The density and mean nearest-neighbour distance of 14 crystals of space group P3m1 were obtained from MACE-MPA-0+D3(BJ) calculations run in MACE 0.3.16, and the results are tabulated here. Unlike the other columns, the mean atomic mass followed directly from the chemical formula.

```
crystal,density (g/cm³),mean atomic mass (u),mean nearest-neighbour distance (Å)
AlIn3Sb4,5.37,107.3,2.7575
MgZnCd2Te4,5.18,103.1,2.7547
ZrHf2Se5S,6.78,97.2,2.6449
HfSnSe3S,6.38,94.4,2.6479
Pt2SeS3,7.96,94.2,2.4165
W4SeS7,7.90,86.6,2.4188
WMoTeS3,7.26,83.9,2.4688
MgZnCd2Se4,4.91,78.8,2.5587
MgZnHg2S4,5.49,77.4,2.4419
ZrHf2SeS5,5.72,76.4,2.5573
Cd2PCl,4.44,72.8,2.5544
MgZnCd2S4,3.98,55.3,2.4358
MgZnCd2O4,5.53,47.3,2.0510
Al2GaP3,2.97,36.1,2.3553
```

The mean nearest-neighbour distance tended to follow the mean atomic mass. Crystals whose mean atomic mass was higher generally showed a larger mean nearest-neighbour distance. One counterexample was Pt2SeS3, whose mean atomic mass of 94.2 u was higher than that of ZrHf2SeS5, at 76.4 u. Its mean nearest-neighbour distance, 2.4165 Å, was nevertheless smaller than the 2.5573 Å found for ZrHf2SeS5. In the comparison of W4SeS7 with Cd2PCl, the tendency was broken as well. The mean atomic mass of W4SeS7 was higher than that of Cd2PCl (86.6 u against 72.8 u), but its mean nearest-neighbour distance was smaller (2.4188 Å against 2.5544 Å). No crystal in the table had a mean nearest-neighbour distance above that of AlIn3Sb4, which was 2.7575 Å, or below that of MgZnCd2O4, which was 2.0510 Å.